Films with (11-20) faces: surface energy and ionisation energy

The table covers 12 films with (11-20) faces. Each row gives the surface energy and ionisation energy as calculated with r2SCAN in VASP 6.6.1.

| crystal | crystal structure | film | surface energy (J/m²) | ionisation energy (eV) |
|---|---|---|---|---|
| Cd2SeS(11-20) | P3m1 | 4.2 Å | 0.32 | 6.282 |
| ZnHgSe2(11-20) | R3m | 10.4 Å | 0.24 | 5.718 |
| AlInP2(11-20) | R3m | 6.0 Å | 0.87 | 5.685 |
| In2AsP(11-20) | P3m1 | 4.2 Å | 0.49 | 5.671 |
| Zn5Te4Se(11-20) | R3m | 8.5 Å | 0.30 | 5.547 |
| B5SbAs4(11-20) | R3m | 3.4 Å | 1.01 | 5.487 |
| InBP2(11-20) | P3m1 | 3.6 Å | 0.13 | 5.431 |
| In3AsP2(11-20) | P3m1 | 8.5 Å | 0.65 | 5.349 |
| InSb(11-20) | wurtzite | 6.9 Å | 0.41 | 5.133 |
| ScCuTe2(11-20) | P3m1 | 6.4 Å | 0.53 | 5.028 |
| Ga4CdSb4S(11-20) | R3m | 8.6 Å | 0.51 | 4.982 |
| ScBN2(11-20) | P3m1 | 4.6 Å | -0.28 | 3.284 |

Of all entries, B5SbAs4(11-20) has the highest surface energy (1.01 J/m²), while the surface energy of ScBN2(11-20) is lowest (-0.28 J/m²). There is no clear trend between the surface energy and the ionisation energy here. The 3 crystals that contain arsenic have a mean surface energy of 0.72 J/m², against 0.34 J/m² for the rest.